# Table: elastic constant C13 and elastic constant C12 of crystals of space group P3m1

The table lists elastic constant C13 and elastic constant C12 for 12 crystals of space group P3m1. All values were calculated with PET-OMat-S+D3(BJ) in UPET.

| crystal | C13 (GPa) | C12 (GPa) |
|---|---|---|
| Ga2InN3 | 75.89 | 88.8 |
| Mg3Te2Se | 27.39 | 33.5 |
| ZrPI | 11.94 | 15.4 |
| ZrHf2Se5S | 12.63 | 28.1 |
| SiSnC2 | 57.78 | 89.5 |
| HfSnSe3S | 12.81 | 31.9 |
| Al2GaSb2As | 29.25 | 37.4 |
| Zr2HfSeS5 | 10.67 | 30.1 |
| ScAlGaN3 | 98.54 | 138.6 |
| SrAlGeH | 23.90 | 35.5 |
| ZrHfS4 | 9.87 | 32.3 |
| Al2TeSe | 10.11 | 24.6 |

The elastic constant C13 ranges from 9.87 GPa for ZrHfS4 to 98.54 GPa for ScAlGaN3. There is a tendency here. A higher elastic constant C13 mostly means a higher elastic constant C12. ZrPI and ZrHfS4 are one exception. The elastic constant C13 of ZrPI is higher (11.94 GPa against 9.87 GPa). But its elastic constant C12 is lower (15.4 GPa against 32.3 GPa). Group the crystals. 3 of them contain gallium, with a mean elastic constant C13 of 67.89 GPa. The others give a mean of 19.68 GPa.